### Maximum shift of a host atom, outward shift of the neighbours and defect formation energy across point defects in crystals that contain antimony

This table holds maximum shift of a host atom, outward shift of the neighbours and defect formation energy for 16 point defects in crystals that contain antimony. The values come from PBEsol calculations in the unnamed code.

| crystal | crystal structure | defect | max. shift of a host atom (Å) | mean outward shift of neighbours (Å) | defect formation energy (eV) |
|---|---|---|---|---|---|
| SrCuSb | P6_3/mmc | Sr-on-Sb antisite, cell of 24 atoms | 0.2 | 0.2 | 4.69 |
| ScPd6Sb | P4/mmm | Sc vacancy, cell of 31 atoms | 0.0 | 0.0 | 4.64 |
| Hf2InPt2Sb | I-42d | In vacancy, cell of 23 atoms | 0.1 | 0.0 | 3.86 |
| AlGa2InSb4 | Pmm2 | Sb vacancy (next to 2 Al and 2 Ga), cell of 31 atoms | 0.5 | -0.4 | 3.04 |
| In7SbAs6 | I-4m2 | In vacancy (site 4 of 4), cell of 27 atoms | 0.8 | -0.6 | 2.29 |
| AlGaIn2SbAs3 | Pm | In-on-As antisite (next to 2 Al, 1 Ga and 1 In), cell of 32 atoms | 0.2 | 0.1 | 2.27 |
| AlSb | zinc blende | Al vacancy, cell of 53 atoms | 0.3 | -0.3 | 2.21 |
| Ga4In2Sb5As | Pm | Ga vacancy (site 2 of 4), cell of 23 atoms | 0.4 | -0.3 | 2.13 |
| GaSb | zinc blende | Ga vacancy, cell of 31 atoms | 0.4 | -0.4 | 1.84 |
| Hf2AlPt2Sb | I-42d | Sb-on-Al antisite, cell of 24 atoms | 0.1 | 0.1 | 1.81 |
| Bi3SbTe6 | – | Te vacancy (site 5 of 6), sheet, cell of 19 atoms | 0.2 | -0.1 | 1.29 |
| Cd2Sn2Sb3P | C2 | Sn vacancy, cell of 31 atoms | 2.4 | -0.7 | 1.11 |
| ZnSnSbAs | R3m | Sb vacancy, cell of 27 atoms | 0.5 | -0.2 | 1.11 |
| GaInSbAs | P3m1 | In-on-Ga antisite, cell of 36 atoms | 0.1 | 0.1 | 0.23 |
| Bi5SbTe8Se | – | Se-on-Te antisite (site 3 of 8), sheet, cell of 30 atoms | 0.1 | -0.1 | -0.33 |
| Al2SbAs | P3m1 | As-on-Sb antisite (site 3 of 3), cell of 48 atoms | 0.2 | -0.1 | -0.68 |

The defect formation energy ranges from -0.68 eV for the As-on-Sb antisite in Al2SbAs to 4.69 eV for the Sr-on-Sb antisite in SrCuSb. The defect formation energy does not follow the outward shift of the neighbours in any clear way here. Defect energies are given for neutral defects, with atoms exchanged with the pure elements.